This table holds calculated values of effective hole mass, Young's modulus and effective electron mass for 7 crystals of two elements. The calculations used PBE+D3 and were run in CP2K 2026.2. The mean atomic mass column is computed from the chemical formula alone.

```
crystal    structure  hole mass (mₑ)  mean atomic mass (u)  Young's modulus (GPa)  electron mass (mₑ)
BAs      zinc blende           0.235                 42.87                  288.7               0.289
AlAs     zinc blende           0.235                 50.95                  102.8               0.325
MgO        rock salt           0.858                 20.15                  299.9               0.347
SnS2       CdI2 type           0.635                 60.94                   55.4               0.391
BaO        rock salt           1.031                 76.66                   96.1               0.489
SrO        rock salt           0.830                 51.81                  144.7               0.507
CaO        rock salt           0.851                 28.04                  190.3               0.563
```

The Young's modulus spans from 55.4 GPa for SnS2 to 299.9 GPa for MgO. The table shows a tendency for the mean atomic mass to drop as the Young's modulus rises. BAs and CaO go against this tendency. BAs has the higher Young's modulus (288.7 GPa against 190.3 GPa), yet its mean atomic mass, 42.87 u, is higher than that of CaO, 28.04 u. The series MgO 299.9 GPa, CaO 190.3 GPa, SrO 144.7 GPa, BaO 96.1 GPa replaces one element by the next heavier one in its group. The Young's modulus drops each time.